# Table of calculated effective hole mass, effective electron mass and band gap for crystals that contain beryllium

The following table summarizes the effective hole mass, effective electron mass and band gap calculated for 11 crystals that contain beryllium, where every calculation used PBEsol in Quantum ESPRESSO 7.5.

```
crystal               hole mass (mₑ)  electron mass (mₑ)  band gap (eV)
LaScBe2O5 (Cc)                   1.2                 1.3            4.3
MgBeC (half-Heusler)             0.4                 0.3            0.9
Zn3BeO4 (P3m1)                   0.7                 0.2            1.3
CsBe2BO3F2 (R32)                 2.5                 0.5            6.1
Be4Te3Se (P-4m2)                 0.3                 0.3            1.7
CaBe2N2 (P-3m1)                  0.6                 0.6            1.9
Be2Cd4Te5Se (Pmm2)               0.2                 0.1            0.9
Be2TeSe (P-4m2)                  0.3                 0.3            1.7
ZnBe3O4 (Amm2)                   1.3                 0.5            3.6
Be4Te3Se (P-43m)                 0.3                 0.4            1.8
BeS (P4_2/mnm)                   0.6                 0.5            3.1
```

In general, a larger effective electron mass goes along with a larger band gap in this set. This trend does not hold for every pair, however. Of CaBe2N2 and CsBe2BO3F2, CaBe2N2 has the larger effective electron mass (0.6 mₑ against 0.5 mₑ), yet its band gap (1.9 eV) is smaller than that of CsBe2BO3F2 (6.1 eV).